Calculated electron affinity, surface energy and minimum direct gap of films with (10-11) faces

For 7 films with (10-11) faces I calculated the electron affinity, surface energy and minimum direct gap with HSE06, using the unnamed plane-wave code, and the following table sets out the results.

```
crystal,crystal structure,film,electron affinity (eV),surface energy (J/m²),minimum direct gap (eV)
ZnGeO3(10-11),R-3,16.5 Å,4.5,1.395,3.62
MgZn2N2(10-11),P-3m1,10.2 Å,3.0,1.009,1.22
MgGeO3(10-11),R-3,16.4 Å,2.7,1.690,4.35
TiZnO3(10-11),R-3,4.2 Å,2.5,0.726,4.89
Hf2CN4(10-11),P-3m1,5.7 Å,2.3,0.879,4.02
CaSnO3(10-11),R-3,9.1 Å,2.2,1.345,3.82
SrMg2As2(10-11),P-3m1,13.5 Å,2.1,0.522,2.17
```

I can make out no clear relation between surface energy and minimum direct gap in this table. The minimum direct gap ranges from 1.22 eV for MgZn2N2(10-11) up to 4.89 eV for TiZnO3(10-11). Of the crystals in the table, 4 contain oxygen. Their mean minimum direct gap is 4.17 eV, against 2.47 eV for the remaining ones.